**A table of effective electron mass, density, band gap and mean nearest-neighbour distance for crystals that contain zirconium**

The following table collects effective electron mass, density, band gap and mean nearest-neighbour distance for 9 crystals that contain zirconium. These are calculated values, obtained with PBE using VASP 6.6.1.

```
crystal              electron mass (mₑ)  density (g/cm³)  band gap (eV)  mean nearest-neighbour distance (Å)
SrCaZr2O6 (Pmm2)                  0.663            4.619            3.4                               2.1404
ZrHfS4 (Imma)                     0.313            4.661            0.5                               2.5574
ZrO2 (P4_2/nmc)                   0.812            5.905            4.0                               2.0797
Zr2HfSiO8 (Cmmm)                  0.776            6.147            2.5                               1.9372
Ba2SrZrSn2O9 (P3m1)               0.316            6.330            2.5                               2.2486
La4Zr3O12 (R-3)                   1.706            6.353            4.0                               2.1582
ZrGeSn2O8 (I-4)                   0.268            6.483            1.9                               1.9510
CaZr8Pb7O24 (Pm-3m)               0.339            7.396            2.5                               2.2604
ZrSn2Pb3O9 (Pmm2)                 0.376            8.346            1.5                               2.1537
```

- Among the crystals in the table, La4Zr3O12 has the largest effective electron mass (1.706 mₑ), and ZrGeSn2O8 has the smallest effective electron mass (0.268 mₑ).
- Crystals with a larger effective electron mass tend to have a larger band gap as well.
- An exception is ZrSn2Pb3O9. Its effective electron mass (0.376 mₑ) is larger than that of Ba2SrZrSn2O9 (0.316 mₑ), while its band gap (1.5 eV) is smaller than that of Ba2SrZrSn2O9 (2.5 eV).
- Although ZrHfS4 and Ba2SrZrSn2O9 differ little in effective electron mass (0.313 mₑ against 0.316 mₑ), their band gaps are clearly apart: 0.5 eV against 2.5 eV.